**Calculated maximum zone-centre phonon frequency without LO shift, transverse speed of sound and bulk modulus across crystals of space group R3m**

Calculations with PBE in VASP supply the maximum zone-centre phonon frequency without LO shift, transverse speed of sound and bulk modulus of 11 crystals of space group R3m, which the following table sets side by side.

| crystal | max. phonon at Γ, no LO shift (cm⁻¹) | transverse speed of sound (km/s) | bulk modulus (GPa) |
|---|---|---|---|
| Y2ScAlN4 | 624 | 4.43 | 179 |
| ScInCdO4 | 553 | 2.54 | 132 |
| AlBSbP | 659 | 3.82 | 85 |
| LaScSb2O6 | 695 | 1.90 | 64 |
| AlIn4As3P2 | 358 | 2.48 | 55 |
| AlIn4As4P | 343 | 2.41 | 53 |
| MgHgS2 | 316 | 1.90 | 53 |
| Zn4CdTe2S3 | 315 | 2.19 | 52 |
| AlGa3InSb5 | 306 | 2.23 | 43 |
| BiSb7 | 148 | 1.74 | 34 |
| CsKICl | 111 | 1.35 | 11 |

LaScSb2O6 has the highest maximum zone-centre phonon frequency without LO shift in the table, 695 cm⁻¹, while CsKICl has the lowest, 111 cm⁻¹. Crystals with a higher bulk modulus mostly have a higher maximum zone-centre phonon frequency without LO shift as well. Compare Y2ScAlN4 with LaScSb2O6. The bulk modulus is higher for Y2ScAlN4, 179 GPa against 64 GPa, and still the maximum zone-centre phonon frequency without LO shift of Y2ScAlN4 is lower: 624 cm⁻¹ against 695 cm⁻¹.